## Crystals of three elements compared by elastic constant C12, Poisson's ratio and elastic constant C44

We calculate the elastic constant C12, Poisson's ratio and elastic constant C44 of 18 crystals of three elements with HSEsol in the unnamed code and collect the values in the table below.

```
crystal                C12 (GPa)  Poisson's ratio  C44 (GPa)
Fe2PtSn (F-43m)              155            0.364       78.9
NiPd2Sn (P4/mmm)             152            0.326       82.3
ZrTaC2 (P-3m1)               146            0.201      249.1
CuPd2Sn (P4/mmm)             135            0.349       69.8
ZrNbC2 (P-3m1)               133            0.198      240.0
Ta6AlNi (Pm-3)               119            0.322       60.9
InNiSn (half-Heusler)         69            0.299       45.5
MgScCu2 (Heusler)             68            0.302       50.7
InAuSn (half-Heusler)         66            0.385       19.8
HfZn3Ga3 (R-3m)               59            0.249       40.2
InCuSn (half-Heusler)         53            0.334       25.7
Y3MgN (Pm-3m)                 52            0.231       61.5
SrNiF6 (R-3m)                 49            0.316       31.1
HfZn3Al3 (R-3m)               49            0.235       44.3
Y3CdN (Pm-3m)                 47            0.194       73.2
Y3ZnN (Pm-3m)                 41            0.192       67.0
SrNiCl6 (R-3m)                 5            0.258       17.5
SrNiBr6 (R-3m)                 5            0.268       14.2
```

The table shows a tendency for the elastic constant C12 to increase with the elastic constant C44. Compare Y3ZnN with InAuSn: Y3ZnN has the higher elastic constant C44 (67.0 GPa versus 19.8 GPa) but the lower elastic constant C12 (41 GPa versus 66 GPa). The elastic constant C44 barely separates Ta6AlNi (60.9 GPa) from Y3MgN (61.5 GPa), while the elastic constant C12 does: 119 GPa against 52 GPa.